# Effective hole mass and minimum direct gap computed for crystals that contain oxygen

This table contains calculated values of effective hole mass and minimum direct gap for 9 crystals that contain oxygen. The calculations used GLLB-SC and were carried out in GPAW. Structural relaxation was performed separately, with PBEsol. Unlike the other quantities, the mean atomic mass requires no calculation of the crystal. It is fixed by the formula.

| crystal | structure | hole mass (mₑ) | mean atomic mass (u) | minimum direct gap (eV) |
|---|---|---|---|---|
| Li2O | antifluorite | 1.05 | 9.96 | 9.188 |
| CaHfAl2O6 | Imm2 | 1.40 | 36.85 | 7.159 |
| HfSi2GeO8 | Imm2 | 1.89 | 36.27 | 5.104 |
| Ta2O5 | Cmmm | 2.58 | 63.13 | 5.014 |
| MgZn2Be2O5 | Cm | 1.93 | 25.31 | 4.563 |
| TaAgO3 | cubic perovskite | 1.49 | 67.36 | 4.430 |
| HfTiO4 | Cmmm | 2.41 | 48.39 | 4.371 |
| Li2NbBiO6 | R3 | 3.03 | 41.18 | 3.356 |
| LiPb2BiO6 | R3 | 2.29 | 72.63 | 1.946 |

The largest value of minimum direct gap is found for Li2O, the smallest for LiPb2BiO6. The two values are 9.188 eV and 1.946 eV. In general, where the mean atomic mass is higher, the minimum direct gap is smaller. The tendency does not hold for CaHfAl2O6 compared with MgZn2Be2O5. Although the mean atomic mass of CaHfAl2O6 is higher (36.85 u against 25.31 u), its minimum direct gap, 7.159 eV, is larger than the 4.563 eV of MgZn2Be2O5. Ta2O5 and Li2NbBiO6 also run counter to the tendency. Of the two, Ta2O5 has the higher mean atomic mass (63.13 u versus 41.18 u), while its minimum direct gap is larger (5.014 eV versus 3.356 eV).